Crystals that contain tin: volume per atom and density

Below are 12 crystals that contain tin with their volume per atom and density. The values come from calculations with PET-MAD-S 1.6+D3(BJ), run in UPET. The calculations do not give the mean atomic mass. The formula does.

```
crystal	structure	mean atomic mass (u)	volume per atom (Å³)	density (g/cm³)
Hf3SnO8	Amm2	65	11.1	9.73
TiSnF8	Cmmm	32	12.5	4.23
Mg2GeSnN4	Pc	37	12.7	4.83
Ti2SnPbO6	I4mm	52	12.9	6.66
Si3GeSnC3	Cm	39	13.7	4.73
La2Sn2O7	Fd-3m	57	13.9	6.81
MgSn3O4	Amm2	56	17.5	5.28
PtSnSe2S2	P2/m	89	22.4	6.62
GeSnSe3S	P3m1	77	23.7	5.38
SnSe2	P6_3mc	92	26.1	5.86
SiSn	wurtzite	73	27.0	4.51
GeSnTe2S2	C2	85	30.4	4.64
```

The largest value of the volume per atom is 30.4 Å³, for GeSnTe2S2. The smallest is 11.1 Å³, for Hf3SnO8. The volume per atom and the mean atomic mass tend to rise together. A larger volume per atom mostly goes with a higher mean atomic mass. One exception is Si3GeSnC3. It has a larger volume per atom than Hf3SnO8 (13.7 Å³ against 11.1 Å³), but a lower mean atomic mass (39 u against 65 u).

Some of these crystals exist only on paper. Calculations of this kind do not show which ones can be made.